Calculated defect formation energy and maximum shift of a host atom for oxygen interstitials

Logged here are 15 oxygen interstitials with their defect formation energy and maximum shift of a host atom, computed at the SevenNet-l3i5 level using SevenNet.

```
crystal    crystal structure                                                                      defect  defect formation energy (eV)  max. shift of a host atom (Å)
TaNbO5                  Pmm2                                            O interstitial, cell of 29 atoms                         3.380                           0.20
Ir                       hcp                                            O interstitial, cell of 37 atoms                         3.182                           0.32
ZnF2                P4_2/mnm                                            O interstitial, cell of 25 atoms                         2.979                           1.44
TeO2                P4_32_12                                            O interstitial, cell of 25 atoms                         2.736                           0.32
SiGe2SnO8               C2/m                                            O interstitial, cell of 37 atoms                         2.133                           0.91
CaMgO2                  R-3m                                            O interstitial, cell of 29 atoms                         1.605                           0.74
HfTi2C3                P-3m1                                            O interstitial, cell of 25 atoms                         0.941                           0.47
SrGe2PbO6             P4/mmm                                            O interstitial, cell of 31 atoms                         0.920                           0.67
HfB2                  P6/mmm                                            O interstitial, cell of 25 atoms                         0.884                           0.20
LaAgO2                  R-3m                                            O interstitial, cell of 29 atoms                         0.842                           0.27
AuPd                    R-3m  O interstitial, +0.8% biaxial strain in the (0001) plane, cell of 33 atoms                         0.502                           0.29
ZnTe             zinc blende                                            O interstitial, cell of 33 atoms                        -0.196                           0.68
ZrN                rock salt                                            O interstitial, cell of 33 atoms                        -0.401                           0.28
CaRh2            cubic Laves                                            O interstitial, cell of 25 atoms                        -0.477                           0.28
Al5GaP6                   Cm                                            O interstitial, cell of 49 atoms                        -1.806                           0.51
```

No obvious pattern links the defect formation energy of these crystals to their maximum shift of a host atom. Of the crystals listed, the O interstitial in TaNbO5 has the highest defect formation energy, at 3.380 eV, whilst the O interstitial in Al5GaP6 has the lowest, at -1.806 eV.